### Computed density and lattice parameter a for selected crystals of space group R3m that contain fluorine

The values in the table were not taken from experiment but calculated with PBE+D3(BJ) in VASP 6.6.1: they gave the density and lattice parameter a of 10 crystals of space group R3m that contain fluorine. The column for mean atomic mass did not come from the calculations. It was worked out from the formula. The calculations said nothing about whether every one of these crystals can be synthesised. Some are known only as predictions.

| crystal | density (g/cm³) | a (Å) | mean atomic mass (u) |
|---|---|---|---|
| MoAsF | 6.6 | 3.0345 | 63.3 |
| ScAuH2F2 | 5.8 | 3.3034 | 47.0 |
| InCuNF | 6.8 | 3.3704 | 52.8 |
| InAgNF | 7.2 | 3.4187 | 63.9 |
| LuAuH2F2 | 7.8 | 3.4486 | 68.7 |
| YAuH2F2 | 5.9 | 3.5466 | 54.3 |
| LiScH2F2 | 2.5 | 3.5595 | 15.3 |
| LiLuH2F2 | 5.3 | 3.6911 | 37.0 |
| LiYI2F2 | 4.3 | 4.1195 | 64.6 |
| H6CNF | 1.1 | 4.3883 | 5.7 |

When the crystals were compared by mean atomic mass and by density, a higher mean atomic mass was mostly matched by a higher density. This did not hold for LiYI2F2 and InCuNF. Although the mean atomic mass was higher for LiYI2F2 (64.6 u) than for InCuNF (52.8 u), the density of LiYI2F2 (4.3 g/cm³) was lower than that of InCuNF (6.8 g/cm³). Despite having the heavier atoms, LiYI2F2 was the less dense crystal. Its volume per atom was 24.959 Å³, while that of InCuNF was 12.983 Å³. Density is the mean atomic mass divided by the volume per atom, and here the volume ratio exceeded the mass ratio. A useful comparison was that of InAgNF with LiYI2F2. Their mean atomic masses of 63.9 u and 64.6 u were almost equal, while their densities of 7.2 g/cm³ and 4.3 g/cm³ were not.